Each row is one of 8 crystals of space group P-6m2, with its calculated volume per atom and minimum direct gap. The method was r2SCAN+D3(BJ), and the program was the unnamed code.

| crystal | volume per atom (Å³) | minimum direct gap (eV) |
|---|---|---|
| B2PN | 13.27 | 0.558 |
| InTe | 35.97 | 0.764 |
| InSe | 29.56 | 0.830 |
| AlBPN | 15.61 | 0.980 |
| InS | 26.40 | 1.240 |
| LaLuO3 | 19.85 | 2.505 |
| TiSiO4 | 20.36 | 4.440 |
| SiGeO4 | 18.64 | 5.059 |

No clear link between minimum direct gap and volume per atom appears here. The mean volume per atom is 30.64 Å³ for the 3 crystals that contain indium, and 17.55 Å³ for the rest.